**Worked example: lattice parameter a and product of resistivity and mean free path of crystals of space group P-3m1 that contain carbon**

Using PBEsol as implemented in the unnamed plane-wave code, the lattice parameter a and product of resistivity and mean free path were calculated for 8 crystals of space group P-3m1 that contain carbon. The results are shown below. The mean atomic mass is not a result of the calculations. It follows directly from the chemical formula.

```
crystal   a (Å)  resistivity × mean free path (×10⁻¹⁶ Ω m²)  mean atomic mass (u)
Zr2CN    3.2093                                      13.886                  52.1
TiMoC2   3.0075                                      11.411                  42.0
TiTa2C3  3.1127                                       8.747                  74.3
VMoC2    2.8661                                       7.266                  42.7
HfWC2    3.1142                                      12.753                  96.6
Zr2TaC3  3.2395                                      12.998                  66.6
Ta3C2    3.1148                                      11.991                 113.4
ZrNbC2   3.1958                                      12.344                  52.0
```

On the whole, a larger product of resistivity and mean free path goes with a larger lattice parameter a in this table. A case that runs against it is Zr2CN, whose product of resistivity and mean free path of 13.886 ×10⁻¹⁶ Ω m² exceeds the 12.998 ×10⁻¹⁶ Ω m² of Zr2TaC3, while its lattice parameter a of 3.2093 Å is smaller than the value for Zr2TaC3, 3.2395 Å.